## Distance to the site's neighbours and change in volume per atom across a set of point defects in crystals that contain hafnium

The entries of the following table give the distance to the site's neighbours and change in volume per atom of 7 point defects in crystals that contain hafnium, as computed with MACE-MPA-0+D3(BJ) in MACE.

```
crystal    crystal structure                                               defect  mean distance to neighbours (Å)  change in volume (%)
ZrHfTi2S8               P2/m                           Sb-doped, cell of 24 atoms                           2.5909                   2.8
HfSe2              CdI2 type  5.56% Br, −0.75% biaxial strain in the (0001) plane                           2.7980                   1.5
ZrHf2TiO8               Pmm2                                              12.5% N                           2.0629                   0.6
HfTiPb2O6               I4mm                           Sb-doped, cell of 40 atoms                           2.6058                   0.0
ZrHfSeS3                P3m1                            P-doped, cell of 24 atoms                           2.5802                  -0.5
ZrHf3Se8                P2/m                            P-doped, cell of 24 atoms                           2.5339                  -0.9
HfSnSe3S                P3m1                           As-doped, cell of 24 atoms                           2.6343                  -1.3
```

The two ends of the range in distance to the site's neighbours are marked by HfSe2 with 5.56% Br, with 2.7980 Å, and by ZrHf2TiO8 with 12.5% N, with 2.0629 Å. Comparing the distance to the site's neighbours with the change in volume per atom across the table reveals no clear trend. Taking the 4 crystals that contain zirconium as one group, their mean distance to the site's neighbours comes to 2.4420 Å, against 2.6794 Å for all other crystals in the table.